### The maximum atomic spin moment and maximum gap near the Fermi level of point defects in crystals that contain gallium

The following table holds results for 7 point defects in crystals that contain gallium, namely their maximum atomic spin moment and maximum gap near the Fermi level. These were computed with rSCAN in VASP. The calculations start from structures that were relaxed earlier with r2SCAN.

| crystal | crystal structure | defect | max. spin moment of an atom (μB) | max. gap near the Fermi level (eV) |
|---|---|---|---|---|
| GaHO2 | Pmn2_1 | Mg-doped, cell of 32 atoms | 0.23 | 3.982 |
| ScAl2GaO6 | Imm2 | P-doped, cell of 40 atoms | 0.31 | 1.080 |
| GaCuSe2 | I-42d | 25% Hf | 0.43 | 0.724 |
| MgScGaO4 | Imma | Ga vacancy, cell of 27 atoms | 0.43 | 3.020 |
| Al3Ga2InN6 | Cm | Al vacancy (site 3 of 3), cell of 35 atoms | 0.54 | 1.252 |
| GaAlN2 | P3m1 | Al vacancy (site 1 of 2), cell of 31 atoms | 0.54 | 1.380 |
| Al2GaF9 | Cmmm | O-doped, cell of 24 atoms | 0.74 | 3.649 |

The values in the table do not show any clear tendency linking the maximum atomic spin moment with the maximum gap near the Fermi level. Looking at the maximum atomic spin moment column, O-doped Al2GaF9 comes out on top with 0.74 μB and Mg-doped GaHO2 at the bottom with 0.23 μB. Among the crystals, 3 contain oxygen. Their mean maximum atomic spin moment is 0.32 μB, compared with 0.56 μB for the remaining ones.